We calculate the shear modulus, c-axis lattice thermal conductivity at 300 K, bulk modulus and formation energy of 8 crystals that contain antimony with PET-MAD-S 1.6, using UPET, and collect the results in the table below.

```
crystal,shear modulus (GPa),c-axis lattice thermal conductivity at 300 K (W/(m K)),bulk modulus (GPa),formation energy (eV/atom)
Al5Sb3P2 (R3m),32,17,59.82,-0.3618
Al3Sb2As (I-4m2),32,28,55.38,-0.3499
Al4Sb3As (R3m),30,24,54.37,-0.3203
In3SbAsP (P3m1),24,10,53.10,-0.2926
Ga5Sb3P2 (R3m),35,14,57.55,-0.2687
Al2GaInSb4 (P-4m2),25,12,48.02,-0.2390
In5Sb3P2 (R3m),22,9,49.33,-0.2357
Al2GaInSb4 (P3m1),26,10,48.44,-0.2257
```

The table places Al3Sb2As at one end of the c-axis lattice thermal conductivity at 300 K range, with 28 W/(m K), and In5Sb3P2 at the other, with 9 W/(m K). As a rule, where the c-axis lattice thermal conductivity at 300 K is higher, the formation energy is lower. Compare Al2GaInSb4 (P-4m2) with In3SbAsP: Al2GaInSb4 (P-4m2) has the higher c-axis lattice thermal conductivity at 300 K, 12 W/(m K) against 10 W/(m K), while its formation energy of -0.2390 eV/atom is higher than the -0.2926 eV/atom of In3SbAsP. Each step down the group in Al5Sb3P2 17 W/(m K), Ga5Sb3P2 14 W/(m K), In5Sb3P2 9 W/(m K) brings a drop in the c-axis lattice thermal conductivity at 300 K. A mean c-axis lattice thermal conductivity at 300 K of 10 W/(m K) holds for the 4 crystals that contain indium, against 21 W/(m K) for the remaining ones.